### The surface energy and mean nearest-neighbour distance of films with (010) faces that contain oxygen

For 9 films with (010) faces that contain oxygen we tabulate the surface energy and mean nearest-neighbour distance. These are computed results, obtained with rigid-ion Morse using LAMMPS 22 Jul 2025.

| crystal | crystal structure | film | surface energy (J/m²) | mean nearest-neighbour distance (Å) |
|---|---|---|---|---|
| ZrO2(010) | P2_1/c | 10.5 Å | 3.88 | 2.069 |
| SnO2(010) | Pbcn | 5.8 Å | 1.91 | 1.957 |
| TiSnO4(010) | Cmmm | 6.7 Å | 1.70 | 1.926 |
| Sc2TiSiO7(010) | Cm | 12.9 Å | 1.51 | 1.754 |
| SrCa3O4(010) | C2/m | 6.9 Å | 1.32 | 2.356 |
| MgZnO2(010) | Pmc2_1 | 11.4 Å | 1.23 | 1.939 |
| Mg2ZnO3(010) | Immm | 6.4 Å | 1.07 | 2.096 |
| Mg3Zn2O5(010) | Immm | 8.5 Å | 1.07 | 2.095 |
| Li2O(010) | Pnma | 4.6 Å | 1.01 | 1.919 |

In this table there is no clear relation between the surface energy and the mean nearest-neighbour distance. For the surface energy, the extremes are ZrO2(010) (3.88 J/m²) and Li2O(010) (1.01 J/m²), the former being the highest and the latter the lowest. If we separate out the 3 crystals that contain zinc, their mean surface energy comes to 1.12 J/m², compared with 1.89 J/m² for the rest.